**Mean nearest-neighbour distance, Fermi velocity and formation energy of crystals of three elements**

The table below lists the mean nearest-neighbour distance, Fermi velocity and formation energy of 9 crystals of three elements, calculated with PBE in CP2K.

| crystal | mean nearest-neighbour distance (Å) | mean Fermi velocity (×10⁵ m/s) | formation energy (eV/atom) |
|---|---|---|---|
| Ca2GaAg (Amm2) | 2.960 | 4.2 | -0.3662 |
| ScZn2Au (Heusler) | 2.781 | 6.5 | -0.4766 |
| ZrHfGe2 (Immm) | 2.761 | 5.0 | -0.5488 |
| In2BiP (P3m1) | 2.694 | 3.3 | -0.0296 |
| ZrVMo2 (P2/m) | 2.689 | 3.9 | 0.0677 |
| MoSiGe (I4mm) | 2.640 | 4.2 | -0.2361 |
| GaIr2Pb (P-6m2) | 2.631 | 3.5 | 0.1770 |
| GeSn2C (R3m) | 2.364 | 4.4 | 0.7031 |
| HfTaC2 (P4/mmm) | 2.259 | 8.1 | -0.9234 |

As a rule, though not without exception, a crystal with a higher formation energy has a lower Fermi velocity. An exception: GeSn2C has a higher formation energy than In2BiP (0.7031 eV/atom and -0.0296 eV/atom), but the Fermi velocity of GeSn2C, 4.4 ×10⁵ m/s, is higher than that of In2BiP, 3.3 ×10⁵ m/s. The Fermi velocity is highest for HfTaC2 and lowest for In2BiP, at 8.1 ×10⁵ m/s and 3.3 ×10⁵ m/s respectively.